**Table of maximum atomic spin moments for crystals of four elements**

This table records the maximum atomic spin moments calculated for 12 crystals of four elements. CP2K was used with PBE throughout. All crystals were taken in structures that had already been relaxed with PBEsol. The mean atomic mass was obtained from the formula of each crystal, not from the calculations.

| crystal | max. spin moment of an atom (μB) | mean atomic mass (u) |
|---|---|---|
| Na4IrRuO6 (C2) | 1.6 | 40 |
| AlRuBi2O6 (C2/m) | 0.0 | 64 |
| LaSc2RuO6 (R3) | 0.9 | 43 |
| MnGa3Co3Pb (R3) | 3.4 | 81 |
| RhWMo2O8 (Cmm2) | 0.0 | 51 |
| La2TiGaO6 (R-3) | 0.9 | 49 |
| Ru2Ge3SnO9 (P4/mmm) | 0.0 | 46 |
| Mg14MnCuO16 (P4/mmm) | 4.4 | 22 |
| Hf3Nb2Cr3N8 (Pm) | 2.6 | 62 |
| ZnFe2Co4Si (R-3m) | 2.9 | 55 |
| V2CoNiSi2 (R3m) | 0.7 | 46 |
| CrW3CN3 (Pm) | 0.0 | 82 |

Although MnGa3Co3Pb and CrW3CN3 were almost equal in mean atomic mass (81 u and 82 u), their maximum atomic spin moment was not: 3.4 μB for MnGa3Co3Pb and 0.0 μB for CrW3CN3. Within this table, no clear connection was found between the mean atomic mass of a crystal and its maximum atomic spin moment.